Computed Poisson's ratio, density and band gap across crystals that contain oxygen

Using VASP 6.6.1 and PBE, we calculated the Poisson's ratio, density and band gap of 6 crystals that contain oxygen, and the table that follows lists them for each crystal.

```json
[
  {"crystal": "Mg2ZrO4", "structure": "spinel", "Poisson's ratio": 0.3088, "density (g/cm³)": 4.1, "band gap (eV)": 4.51},
  {"crystal": "ZrSO", "structure": "P2_13", "Poisson's ratio": 0.3243, "density (g/cm³)": 4.9, "band gap (eV)": 2.46},
  {"crystal": "MgZnO2", "structure": "Cmmm", "Poisson's ratio": 0.3570, "density (g/cm³)": 3.9, "band gap (eV)": 1.99},
  {"crystal": "NaTiAgWO6", "structure": "R3", "Poisson's ratio": 0.3841, "density (g/cm³)": 6.4, "band gap (eV)": 1.73},
  {"crystal": "ZnPdO2", "structure": "Pmna", "Poisson's ratio": 0.3877, "density (g/cm³)": 6.7, "band gap (eV)": 0.90},
  {"crystal": "Mg2Se3C2O3", "structure": "C2", "Poisson's ratio": 0.3888, "density (g/cm³)": 2.9, "band gap (eV)": 2.13}
]
```

On the whole, the band gap falls as the Poisson's ratio rises: where the Poisson's ratio is higher, the band gap is usually smaller. You can see an exception in Mg2Se3C2O3 and NaTiAgWO6: Mg2Se3C2O3 has the higher Poisson's ratio of the two, 0.3888 compared with 0.3841, and still its band gap (2.13 eV) is larger than that of NaTiAgWO6 (1.73 eV).